Computed density, mean nearest-neighbour distance and formation energy for crystals of three elements

Here you'll find 18 crystals of three elements. For each, the density, mean nearest-neighbour distance and formation energy were calculated with LDA in VASP.

| crystal | density (g/cm³) | mean nearest-neighbour distance (Å) | formation energy (eV/atom) |
|---|---|---|---|
| LiNbO3 (R-3) | 4.6 | 1.924 | -2.915 |
| ZrVC2 (P4/mmm) | 6.5 | 2.178 | -0.493 |
| AlCu5Hg2 (I4/mmm) | 11.4 | 2.534 | -0.020 |
| Hf3TiC4 (R-3m) | 11.5 | 2.245 | -0.979 |
| W3MoO12 (I4mm) | 6.4 | 1.823 | -2.433 |
| NaZn2In2 (I4/mmm) | 6.1 | 2.795 | -0.002 |
| LiAl2Pd (Heusler) | 5.2 | 2.597 | -0.693 |
| InHgS (P4/mmm) | 7.4 | 2.698 | 0.075 |
| Tl3CoAu (P3m1) | 14.0 | 2.736 | 0.251 |
| FeCo2Si (Heusler) | 8.1 | 2.377 | -0.388 |
| CuPbO2 (P4/mmm) | 9.6 | 2.103 | -0.994 |
| Ti2SiGe (P-6m2) | 4.9 | 2.547 | -0.447 |
| TaMo3N2 (C2/m) | 11.6 | 2.084 | -0.734 |
| HfTiO4 (Cmmm) | 7.2 | 1.966 | -3.664 |
| Sn3Pb4Se7 (R3m) | 7.7 | 2.979 | -0.490 |
| Al2RhIr (P3m1) | 10.3 | 2.484 | -0.333 |
| TaWSi4 (Pmma) | 9.5 | 2.598 | -0.202 |
| ZnSiP2 (I-42d) | 3.5 | 2.267 | -0.325 |

There is a general tendency here: the formation energy is mostly higher where the mean nearest-neighbour distance is larger. Sn3Pb4Se7 and AlCu5Hg2 go against the trend. With 2.979 Å against 2.534 Å, Sn3Pb4Se7 has the larger mean nearest-neighbour distance, yet its formation energy of -0.490 eV/atom is lower than the -0.020 eV/atom of AlCu5Hg2. Sn3Pb4Se7 comes out on top for mean nearest-neighbour distance with 2.979 Å, while W3MoO12 sits at the bottom with 1.823 Å.